### Crystals that contain gallium: minimum direct gap and mean nearest-neighbour distance

In this example, 13 crystals that contain gallium are compared. Their minimum direct gap and mean nearest-neighbour distance were calculated with RPBE, using VASP 6.6.1. Unlike the other values, the mean atomic mass is not a calculated result. It is taken from the formula.

```
crystal       structure  minimum direct gap (eV)  mean atomic mass (u)  mean nearest-neighbour distance (Å)
Al2GaInSb4        P-4m2                     0.20                  90.7                                2.748
Sc5GaN6            P2/m                     0.42                  31.5                                2.238
Ga3AlAs4          P-43m                     0.46                  67.0                                2.505
Ga3BAs4           P-43m                     0.48                  65.0                                2.306
GaBSbP             P3m1                     0.75                  58.3                                2.181
GaN           NiAs type                     1.11                  41.9                                2.172
VGaSi2O8          I-4m2                     1.31                  25.4                                1.697
TaGaC2           P6_3mc                     1.36                  68.7                                2.049
GaN         zinc blende                     1.45                  41.9                                1.985
GaN            wurtzite                     1.62                  41.9                                1.982
ScAl2GaO6         I-42m                     2.13                  26.5                                1.926
ScGaN2             R-3m                     2.49                  35.7                                2.205
GaBO3              R-3c                     3.52                  25.7                                1.524
```

The smallest minimum direct gap in this set, 0.20 eV, belongs to Al2GaInSb4, and the largest minimum direct gap, 3.52 eV, belongs to GaBO3. It can be seen that mean nearest-neighbour distance and minimum direct gap mostly run in opposite directions: the crystals with a larger mean nearest-neighbour distance usually have a smaller minimum direct gap. Not all crystals follow the trend, as ScGaN2 and VGaSi2O8 show. The mean nearest-neighbour distance is larger for ScGaN2 (2.205 Å versus 1.697 Å), but the minimum direct gap of ScGaN2, 2.49 eV, is larger than that of VGaSi2O8, 1.31 eV. When the mean minimum direct gap is taken separately, 2.32 eV is obtained for the 3 crystals that contain oxygen and 1.03 eV for the others. Clearly different values of minimum direct gap are obtained for GaBSbP (0.75 eV) and ScGaN2 (2.49 eV), even though their mean nearest-neighbour distance is nearly the same (2.181 Å and 2.205 Å).